### Calculated mean nearest-neighbour distance and work function of films with (100) faces

The table below gives the calculated mean nearest-neighbour distance and work function of 13 films with (100) faces, obtained with PBEsol in GPAW.

```
crystal          crystal structure                     film  mean nearest-neighbour distance (Å)  work function (eV)
NbAs2(100)                    C2/m                   12.2 Å                               2.6098               4.688
TaNb(100)                     Cmmm                    6.5 Å                               2.7333               3.793
Ga3Co(100)                P4_2/mnm                   15.5 Å                               2.3512               4.530
Cu2Pt(100)                  P2_1/m                    8.9 Å                               2.4806               5.322
WMoSi4(100)                   C2/m                   15.6 Å                               2.5646               4.523
Ca5Si2C3O5(100)                  –   9 Å, Si at the surface                               1.7358               4.119
PtGe(100)                     Pnma                   11.5 Å                               2.4825               4.862
NiAg2Sn(100)                P4/nmm                    4.2 Å                               2.6125               4.371
TaAsP(100)                    C2/m                    4.0 Å                               2.5114               5.192
MoGe2(100)                    Pnma                   12.6 Å                               2.5739               4.839
AlNi3Ge2(100)                    –   8 Å, Al at the surface                               2.3385               4.250
LiMnAs(100)                 P4/nmm                    7.6 Å                               2.3959               3.324
Ta2NbW3(100)                     –  10 Å, Nb at the surface                               2.6941               3.999
```

Cu2Pt(100) has the largest work function in the table (5.322 eV), and LiMnAs(100) the smallest work function (3.324 eV). The mean nearest-neighbour distance and the work function do not appear to be related here in any clear way.